### Distance to the site's neighbours and density of states near the Fermi level of sodium-doped crystals

Below are distance to the site's neighbours and density of states near the Fermi level for 18 sodium-doped crystals. All values come from r2SCAN calculations run in VASP.

\begin{tabular}{lrrrr}
\hline
crystal & crystal structure & defect & mean distance to neighbours (Å) & DOS within 0.4 eV of the Fermi level (states/eV per atom) \\
\hline
CaHgGeSb2 & P-6m2 & Na-doped, cell of 30 atoms & 3.634 & 0.463 \\
KAu4Sn2 & I4/mcm & Na-doped, cell of 28 atoms & 3.351 & 0.336 \\
ZrHfV4 & F-43m & Na-doped, cell of 24 atoms & 3.231 & 1.446 \\
CaSi2 & R-3m & Na-doped, cell of 24 atoms & 3.071 & 0.125 \\
Ba2ZrTaO6 & P4/mmm & Na-doped, cell of 30 atoms & 2.942 & 0.159 \\
Ir & fcc & Na-doped, cell of 27 atoms & 2.733 & 0.930 \\
CoSi2 & fluorite & Na-doped, cell of 24 atoms & 2.439 & 0.398 \\
HfC & rock salt & Na-doped, cell of 32 atoms & 2.430 & 0.244 \\
ZrHfCN & P3m1 & Na-doped, cell of 36 atoms & 2.427 & 0.272 \\
CaRuO3 & P6\_322 & Na-doped, cell of 30 atoms & 2.408 & 0.558 \\
ZrHfN2 & P-6m2 & Na-doped, cell of 36 atoms & 2.365 & 0.243 \\
HfTi3C3N & R3m & Na-doped, cell of 32 atoms & 2.318 & 0.160 \\
Hf2TaNbN4 & P-6m2 & Na-doped, cell of 32 atoms & 2.301 & 0.282 \\
TaNbVN3 & P3m1 & Na-doped, cell of 24 atoms & 2.273 & 0.322 \\
HfTiN2 & P4/mmm & Na-doped, cell of 32 atoms & 2.238 & 0.380 \\
TiN & rock salt & Na-doped, cell of 54 atoms & 2.210 & 0.381 \\
RuO2 & P4\_2/mnm & Na-doped, cell of 24 atoms & 2.191 & 0.535 \\
IrO2 & P4\_2/mnm & Na-doped, cell of 24 atoms & 2.123 & 0.517 \\
\hline
\end{tabular}

No consistent trend connects the densities of states near the Fermi level to the distances to the site's neighbours in this set. Na-doped ZrHfV4 has the highest density of states near the Fermi level in the table (1.446 states/eV per atom), and Na-doped CaSi2 has the lowest density of states near the Fermi level (0.125 states/eV per atom).